**Calculated surface energy, density of states near the Fermi level and work function for films with (010) faces**

The table lists the surface energy, density of states near the Fermi level and work function of 8 films with (010) faces, calculated with PBEsol in GPAW 26.7.0.

```
crystal       crystal structure   film  surface energy (J/m²)  DOS within 0.2 eV of the Fermi level (states/eV per atom)  work function (eV)
HfTiN2(010)                Pmmn  8.8 Å                  1.610                                                       0.44                2.47
HfTi4N5(010)               Immm  4.3 Å                  1.592                                                       0.58                2.71
YTaSi2(010)              Pmc2_1  5.3 Å                  1.760                                                       0.88                3.47
TiTaSi2(010)              P-6m2  4.4 Å                  2.102                                                       0.96                3.58
ScCoSi(010)                Pnma  7.9 Å                  2.334                                                       0.90                4.20
TiGe2(010)                 Immm  5.3 Å                  1.608                                                       0.74                4.35
AgW3(010)                  Cmmm  4.4 Å                  2.505                                                       1.05                4.61
Ag3O4(010)               P2_1/c  9.2 Å                  1.071                                                       0.60                6.12
```

- The highest density of states near the Fermi level in the table belongs to AgW3(010) (1.05 states/eV per atom), the lowest to HfTiN2(010) (0.44 states/eV per atom).
- Broadly, a higher density of states near the Fermi level goes with a higher surface energy in this set.
- Ag3O4(010) runs against this trend: its density of states near the Fermi level is higher than that of HfTiN2(010) (0.60 states/eV per atom against 0.44 states/eV per atom), yet its surface energy, at 1.071 J/m², is lower than the 1.610 J/m² of HfTiN2(010).
- Mean density of states near the Fermi level: 0.91 states/eV per atom for the 3 crystals that contain silicon, 0.68 states/eV per atom for the others.